## Table of band gaps for crystals that contain phosphorus

Here we look at 12 crystals that contain phosphorus. Their band gaps were calculated with evGW@r2SCAN in VASP 6.6.1 and are given in the table. The geometries were not relaxed in this step, but earlier with r2SCAN. Unlike the other columns, the mean atomic mass is not calculated here but taken from the formula.

| crystal | structure | mean atomic mass (u) | band gap (eV) |
|---|---|---|---|
| Ga3InP4 | P-43m | 56.0 | 2.2 |
| KInP2S7 | C2 | 40.0 | 4.1 |
| AlBP2 | Pmn2_1 | 24.9 | 1.5 |
| InP | zinc blende | 72.9 | 1.4 |
| In6SbAsP4 | C222 | 84.1 | 0.7 |
| GaIn4Sb2P3 | Imm2 | 86.5 | 0.6 |
| AlInP2 | Pmn2_1 | 50.9 | 2.5 |
| Ag6AsPS8 | Pm | 63.1 | 2.1 |
| ZnSnP2 | P-4m2 | 61.5 | 1.5 |
| In2CdGeP4 | I-42m | 67.3 | 1.7 |
| Al3As2P | I-4m2 | 43.6 | 2.4 |
| GaIn4As2P3 | Imm2 | 77.2 | 1.0 |

The largest band gap belongs to KInP2S7 (4.1 eV). The smallest band gap belongs to GaIn4Sb2P3 (0.6 eV). On the whole, the mean atomic mass goes down as the band gap goes up: where the band gap is larger, the mean atomic mass tends to be lower. Ga3InP4 and AlBP2 go against this. Although Ga3InP4 has the larger band gap of the two, 2.2 eV against 1.5 eV, its mean atomic mass is higher, 56.0 u against 24.9 u.